Table of mean nearest-neighbour distance and elastic constant C33 for 6 crystals of space group R-3m. The calculations were done in VASP 6.6.1 with r2SCAN.

| crystal | mean nearest-neighbour distance (Å) | C33 (GPa) |
|---|---|---|
| AgHF2 | 1.47 | 78 |
| Ca3MgC4N8 | 1.51 | 242 |
| GaIn3H12 | 1.84 | 69 |
| MgHgO2 | 2.02 | 438 |
| CaHgO2 | 2.08 | 264 |
| ScAgO2 | 2.09 | 355 |

Roughly speaking, mean nearest-neighbour distance follows elastic constant C33: a higher elastic constant C33 mostly goes with a larger mean nearest-neighbour distance. Not every pair follows it. For AgHF2 the elastic constant C33 is 78 GPa and for GaIn3H12 it is 69 GPa, but the mean nearest-neighbour distance of AgHF2 (1.47 Å) is smaller than that of GaIn3H12 (1.84 Å). ScAgO2 comes out with the largest mean nearest-neighbour distance, 2.09 Å. The smallest mean nearest-neighbour distance belongs to AgHF2, at 1.47 Å.